For 11 crystals of space group C2/m that contain copper, the density and volume per atom were calculated with PET-OMAD-S in UPET and are given in the table. The mean atomic mass is not a calculated result. It follows from the formula.

```
crystal     mean atomic mass (u)  density (g/cm³)  volume per atom (Å³)
In2Cu                      97.73             8.10                20.042
Cu3AuSn4                  107.81             9.27                19.309
Al6Cu                      32.21             3.49                15.326
Al2Cu                      39.17             4.60                14.149
AlCu                       45.26             5.53                13.598
In2Cu3RhO6                 51.60             6.62                12.935
GaInCu2O4                  46.95             6.36                12.266
Cu6Ag                      69.88             9.57                12.120
ScGa2Cu3O6                 39.25             5.69                11.451
AlGa2Cu3O6                 37.76             5.93                10.576
NaCo2CuO4                  33.55             6.04                 9.222
```

Where the density is higher, the mean atomic mass is mostly higher too. An exception: NaCo2CuO4, with density 6.04 g/cm³, has a mean atomic mass of 33.55 u, while AlCu, with density 5.53 g/cm³, has 45.26 u. So NaCo2CuO4 has the higher density, but its mean atomic mass is lower. Why is AlCu less dense than NaCo2CuO4 despite heavier atoms? Its volume per atom is larger (13.598 Å³ against 9.222 Å³), and this accounts for the difference. Caution: not every crystal here is known to be makeable, and some exist only on paper.